### Computed effective electron mass, effective hole mass and band gap for a set of crystals that contain boron

The following table holds the effective electron mass, effective hole mass and band gap of 13 crystals that contain boron. The values come from calculations in VASP 6.6.1 with PBE+D3(BJ).

```json
[
  {"crystal": "B4AsN3", "structure": "P-6m2", "electron mass (mₑ)": 0.1, "hole mass (mₑ)": 0.08, "band gap (eV)": 0.4},
  {"crystal": "AlGa2BAs4", "structure": "Pm", "electron mass (mₑ)": 0.2, "hole mass (mₑ)": 0.15, "band gap (eV)": 0.5},
  {"crystal": "AlGa2B3As3N3", "structure": "P-62m", "electron mass (mₑ)": 0.3, "hole mass (mₑ)": 0.19, "band gap (eV)": 0.5},
  {"crystal": "AlBP2", "structure": "P-4m2", "electron mass (mₑ)": 0.4, "hole mass (mₑ)": 0.32, "band gap (eV)": 0.6},
  {"crystal": "InB6N7", "structure": "Fmm2", "electron mass (mₑ)": 0.5, "hole mass (mₑ)": 1.19, "band gap (eV)": 2.9},
  {"crystal": "GaB5Sb3N3", "structure": "C2", "electron mass (mₑ)": 0.5, "hole mass (mₑ)": 0.26, "band gap (eV)": 0.4},
  {"crystal": "NaBH4O4", "structure": "P2_1/c", "electron mass (mₑ)": 0.5, "hole mass (mₑ)": 6.29, "band gap (eV)": 5.1},
  {"crystal": "AlB3P2N2", "structure": "P2_1/m", "electron mass (mₑ)": 0.6, "hole mass (mₑ)": 0.46, "band gap (eV)": 0.9},
  {"crystal": "AlB5Sb3N3", "structure": "C2", "electron mass (mₑ)": 0.6, "hole mass (mₑ)": 0.32, "band gap (eV)": 0.5},
  {"crystal": "ZnB2I8", "structure": "P-3m1", "electron mass (mₑ)": 0.6, "hole mass (mₑ)": 1.21, "band gap (eV)": 0.4},
  {"crystal": "AlB4N5", "structure": "Fmm2", "electron mass (mₑ)": 0.8, "hole mass (mₑ)": 1.28, "band gap (eV)": 2.6},
  {"crystal": "AlB5N6", "structure": "R32", "electron mass (mₑ)": 1.0, "hole mass (mₑ)": 1.00, "band gap (eV)": 3.8},
  {"crystal": "Al2BAsN4", "structure": "Cm", "electron mass (mₑ)": 1.1, "hole mass (mₑ)": 1.01, "band gap (eV)": 0.8}
]
```

In most cases, a larger effective electron mass goes with a larger effective hole mass. The tendency does not hold for AlB5N6 compared with NaBH4O4. Although the effective electron mass of AlB5N6 is larger, at 1.0 mₑ against 0.5 mₑ, its effective hole mass of 1.00 mₑ is smaller than the 6.29 mₑ of NaBH4O4. Of all entries, Al2BAsN4 has the largest effective electron mass (1.1 mₑ) and B4AsN3 the smallest effective electron mass (0.1 mₑ). For the 3 crystals that contain gallium, the mean effective electron mass is 0.3 mₑ. The remaining entries average 0.6 mₑ.

The band gaps here come from PBE+D3(BJ), which usually underestimates them compared with measurement.